Survey of crystals that contain ruthenium with respect to density of states near the Fermi level and maximum atomic spin moment

Listed below are 12 crystals that contain ruthenium together with their density of states near the Fermi level and maximum atomic spin moment. Each value is the result of a PBEsol calculation performed in VASP 6.6.1. The crystal structures used in these calculations had previously been relaxed with PBE.

```
crystal     structure  DOS within 0.2 eV of the Fermi level (states/eV per atom)  max. spin moment of an atom (μB)
Y2AlRuO6        Fm-3m                                                      0.386                             0.002
BaSrRuPbO6        I-4                                                      0.236                             1.629
Sr2RuSnO6        C2/m                                                      0.500                             1.379
FeRuBi2O6          R3                                                      0.703                             3.662
Al3CoCuRu        Amm2                                                      0.452                             0.378
MnCo2RuGe2      P-3m1                                                      0.448                             3.100
Sc2RuBiO6          R3                                                      0.482                             0.808
Zr2VRu3Si3       Amm2                                                      0.663                             0.831
LiTlRu2        I4/mmm                                                      1.318                             0.689
FeRu        CsCl type                                                      1.418                             2.498
MnCo2RuSi2      P-3m1                                                      0.429                             3.025
NbRuO4           Cmmm                                                      0.601                             0.754
```

No crystal in the table exceeds the maximum atomic spin moment of FeRuBi2O6, which is 3.662 μB, and none falls below that of Y2AlRuO6, which is 0.002 μB. In this table, the maximum atomic spin moment shows no clear dependence on the density of states near the Fermi level. Although the density of states near the Fermi level is almost identical for Al3CoCuRu (0.452 states/eV per atom) and MnCo2RuGe2 (0.448 states/eV per atom), the maximum atomic spin moment is 0.378 μB for the former and 3.100 μB for the latter.